Density and volume per atom of crystals of space group Cc that contain arsenic from calculation

We calculated the density and volume per atom of 8 crystals of space group Cc that contain arsenic with PBEsol, using GPAW, and collect the results in the table below. The mean atomic mass listed in the table is not a calculated quantity but follows directly from the chemical formula.

\begin{tabular}{lrrr}
\hline
crystal & mean atomic mass (u) & density (g/cm³) & volume per atom (Å³) \\
\hline
BaAsBr & 97 & 4.869 & 33.210 \\
GaAgAsBr & 83 & 5.329 & 25.896 \\
AlIn2As3 & 80 & 5.091 & 26.169 \\
Ga3SbAs2 & 80 & 5.383 & 24.719 \\
ZnSnAsP & 72 & 5.105 & 23.581 \\
Ga3AlAs4 & 67 & 4.835 & 23.004 \\
Al2AsP & 40 & 3.058 & 21.698 \\
Al3AsP2 & 36 & 2.831 & 21.296 \\
\hline
\end{tabular}

The volume per atom ranges from 21.296 Å³ for Al3AsP2 to 33.210 Å³ for BaAsBr. A higher mean atomic mass is, for most of the crystals, accompanied by a larger volume per atom. Comparing GaAgAsBr and AlIn2As3 shows a deviation from this behaviour, since GaAgAsBr combines a higher mean atomic mass (83 u against 80 u) with a volume per atom that is smaller (25.896 Å³ against 26.169 Å³). Averaged over the 3 crystals that contain phosphorus, the volume per atom is 22.192 Å³, against 26.600 Å³ for the others.